**The substitution energy and density of states near the Fermi level of point defects in crystals that contain phosphorus**

Here are 14 point defects in crystals that contain phosphorus with their substitution energy and density of states near the Fermi level. Every value comes from a PBE calculation run in Quantum ESPRESSO.

| crystal | crystal structure | defect | substitution energy (eV) | DOS within 0.4 eV of the Fermi level (states/eV per atom) |
|---|---|---|---|---|
| CsMn2P2 | I4/mmm | As-doped, cell of 25 atoms | 0.510 | 0.67 |
| AlB4PN4 | R3m | Si-doped, cell of 40 atoms | 4.318 | 0.08 |
| Ga2PN | P3m1 | S-doped, cell of 36 atoms | -1.260 | 0.06 |
| Li2FeCoP2 | P-4m2 | Ni-doped, cell of 24 atoms | 0.804 | 0.31 |
| Al3GaPN3 | P3m1 | In-doped, cell of 32 atoms | 2.499 | 0.09 |
| Li2CuP | P6_3/mmc | Mg-doped, cell of 32 atoms | 0.905 | 0.09 |
| TaP | WC type | W-doped, cell of 36 atoms | 0.883 | 0.18 |
| NiMoP | P-62m | S-doped, cell of 27 atoms | 1.476 | 0.69 |
| In3AsPN | P3m1 | C-doped, cell of 24 atoms | 1.631 | 0.15 |
| GaInSbP | R3m | Cd-doped, cell of 28 atoms | -0.261 | 0.15 |
| Al3PN2 | P3m1 | O-doped, cell of 24 atoms | -1.007 | 0.15 |
| Li2Fe2AsP | P4mm | C-doped, cell of 24 atoms | 1.843 | 0.52 |
| InPt5P | P4/mmm | Ga-doped, cell of 28 atoms | 0.207 | 0.29 |
| CdSnP2 | R3m | Sb-doped, cell of 28 atoms | 0.877 | 0.21 |

Whatever the density of states near the Fermi level, the substitution energy seems to go its own way in this table. Of all the crystals here, S-doped NiMoP has the highest density of states near the Fermi level (0.69 states/eV per atom) and S-doped Ga2PN the lowest (0.06 states/eV per atom).